Crystals of space group R3m: longitudinal speed of sound and transverse speed of sound

The longitudinal speed of sound and transverse speed of sound given here for 10 crystals of space group R3m were calculated, with PET-MAD-S 1.6 as the method and UPET 0.3.1 as the code.

| crystal | longitudinal speed of sound (km/s) | transverse speed of sound (km/s) |
|---|---|---|
| RbK2Au3Sb2 | 2.3 | 1.1 |
| CdPbSeS | 3.6 | 1.8 |
| Mg5Te3Se2 | 4.1 | 2.0 |
| GaIn4As2N3 | 4.5 | 2.1 |
| GaIn3SbP3 | 4.5 | 2.5 |
| Al5In2As5P2 | 5.4 | 3.0 |
| NaScNCl | 6.6 | 4.0 |
| Zr2Si3GeN8 | 8.2 | 4.3 |
| Si7C3 | 9.1 | 5.3 |
| NbSi4C5 | 9.8 | 5.7 |

NbSi4C5 has the highest transverse speed of sound in the table, 5.7 km/s, and RbK2Au3Sb2 the lowest, 1.1 km/s. In most cases, the crystal with the higher transverse speed of sound also has the higher longitudinal speed of sound. The 3 crystals that contain silicon have a mean transverse speed of sound of 5.1 km/s, the others one of 2.4 km/s.